**Values of band gap and effective electron mass across crystals of three elements**

The table below holds the band gap and effective electron mass of 10 crystals of three elements, obtained from TASK calculations performed in VASP. Before the calculations, each crystal structure was relaxed with r2SCAN+D3(BJ). The mean atomic mass is not a calculated result but follows from the chemical formula.

<table>
<tr><th>crystal</th><th>band gap (eV)</th><th>electron mass (mₑ)</th><th>mean atomic mass (u)</th></tr>
<tr><td>AsTeI (P3m1)</td><td>1.4</td><td>0.8</td><td>110</td></tr>
<tr><td>Al2GaTe3 (C2/m)</td><td>2.3</td><td>0.4</td><td>84</td></tr>
<tr><td>HfSnS4 (P-3m1)</td><td>2.0</td><td>0.7</td><td>71</td></tr>
<tr><td>ZrHfS4 (P-3m1)</td><td>1.6</td><td>0.8</td><td>66</td></tr>
<tr><td>ZnSiSe3 (R-3)</td><td>1.9</td><td>0.5</td><td>66</td></tr>
<tr><td>Ga2SeS (Cm)</td><td>1.9</td><td>0.3</td><td>63</td></tr>
<tr><td>HfTiS4 (P-3m1)</td><td>0.7</td><td>1.1</td><td>59</td></tr>
<tr><td>Si3GeS8 (I-42m)</td><td>2.1</td><td>0.6</td><td>34</td></tr>
<tr><td>CuC2N3 (Cmcm)</td><td>2.8</td><td>0.4</td><td>22</td></tr>
<tr><td>C8NCl4 (P-1)</td><td>1.4</td><td>4.5</td><td>19</td></tr>
</table>

With 2.8 eV, CuC2N3 shows the largest band gap. HfTiS4 shows the smallest, with 0.7 eV. Crystals with a larger band gap tend to have a smaller effective electron mass. Compared with Ga2SeS, Si3GeS8 has a larger band gap, 2.1 eV against 1.9 eV, and nevertheless a larger effective electron mass, 0.6 mₑ against 0.3 mₑ. Crystals that contain hafnium, 3 in number, average 1.4 eV in band gap, while the rest average 2.0 eV.